The following table gives calculated values for the band gap, density and lattice parameter a of 8 crystals with the rock-salt structure that contain sulfur. The calculations were carried out in the unnamed plane-wave code with PBEsol. The mean atomic mass is included for comparison. It is fixed by the formula and is not a computed result.

```
crystal,band gap (eV),density (g/cm³),a (Å),mean atomic mass (u)
MgS,2.73,2.7,5.18,28
CaS,2.16,2.7,5.63,36
BaS,2.04,4.4,6.33,85
PbS,0.19,7.7,5.90,120
MnS,0.00,4.9,4.92,43
ZrS,0.00,5.9,5.17,62
HgS,0.00,9.5,5.45,116
ZnS,0.00,5.1,5.02,49
```

When we compare band gap and density, we find that they tend to move in opposite directions: a larger band gap mostly goes with a lower density. The tendency does not hold for every pair. Compare PbS and MnS: PbS has the larger band gap (0.19 eV against 0.00 eV), while its density is higher (7.7 g/cm³ against 4.9 g/cm³).